Computed product of resistivity and mean free path, volume per atom, density and c-axis Drude plasma energy of crystals of two elements

Using optB86b-vdW in VASP 6.6.1, we computed the product of resistivity and mean free path, volume per atom, density and c-axis Drude plasma energy of 8 crystals of two elements. The table summarizes these results.

| crystal | structure | resistivity × mean free path (×10⁻¹⁶ Ω m²) | volume per atom (Å³) | density (g/cm³) | c-axis Drude plasma energy (eV) |
|---|---|---|---|---|---|
| CuIr | P4/mmm | 4.45 | 13.237 | 16.0 | 5.9 |
| MoB2 | P6/mmm | 5.18 | 8.773 | 7.4 | 8.8 |
| AgRh | P4/mmm | 6.09 | 15.425 | 11.3 | 5.3 |
| NiW | P4/mmm | 6.43 | 13.129 | 15.3 | 5.1 |
| VB2 | P6/mmm | 7.22 | 7.812 | 5.1 | 6.5 |
| AgPt | P4/mmm | 8.61 | 16.134 | 15.6 | 4.9 |
| ZnNi | P4/mmm | 9.78 | 11.796 | 8.7 | 7.8 |
| WSi2 | I4/mmm | 49.41 | 13.604 | 9.8 | 2.9 |

We observe an inverse trend between the c-axis Drude plasma energy and the volume per atom. Exceptions may occur. CuIr and NiW form an exception. CuIr leads in c-axis Drude plasma energy, with 5.9 eV against 5.1 eV. Its volume per atom is larger nonetheless, with 13.237 Å³ against 13.129 Å³. The c-axis Drude plasma energy reaches its maximum of 8.8 eV for MoB2. Its minimum, 2.9 eV, belongs to WSi2.